**Calculated formation energies of crystals of four elements**

Below are formation energies for 12 crystals of four elements. These are calculated values, obtained with PBEsol in SIESTA. Unlike the other columns, the mean atomic mass follows directly from the formula.

| crystal | structure | mean atomic mass (u) | formation energy (eV/atom) |
|---|---|---|---|
| In2Au2SnSb | P-4m2 | 144 | −0.096 |
| La3Sc3Zn2C2 | P-4m2 | 71 | −0.155 |
| MnFe2Ni6Pt3 | Pmm2 | 92 | −0.175 |
| AlGa4InAs6 | P3m1 | 73 | −0.301 |
| ZrTiNb2Si4 | Pm | 55 | −0.792 |
| TaNb2VP4 | Cm | 68 | −1.022 |
| Sc2GaInN4 | P3m1 | 41 | −1.176 |
| CaCuSO | Pmmm | 38 | −1.284 |
| CsRbSn2Cl6 | P4/mmm | 67 | −1.619 |
| ScAlBi2O6 | C2/m | 59 | −2.225 |
| Sr2TiRuO6 | I4/m | 42 | −2.821 |
| HfNbV2O8 | Pmmm | 42 | −2.825 |

Crystals with a higher mean atomic mass mostly have a higher formation energy as well. ScAlBi2O6 and Sc2GaInN4 go against this tendency. ScAlBi2O6 has the higher mean atomic mass of the two (59 u against 41 u). Yet its formation energy is lower: −2.225 eV/atom against −1.176 eV/atom. Sr2TiRuO6 and CaCuSO also break the trend. The mean atomic mass is higher for Sr2TiRuO6: 42 u against 38 u. The formation energy of Sr2TiRuO6 is nevertheless lower than that of CaCuSO, at −2.821 eV/atom against −1.284 eV/atom. For In2Au2SnSb the formation energy is −0.096 eV/atom, the highest value here. For HfNbV2O8 it is −2.825 eV/atom, the lowest value. Averaged over the 4 crystals that contain oxygen, the formation energy is −2.289 eV/atom. Over the remaining crystals it is −0.667 eV/atom.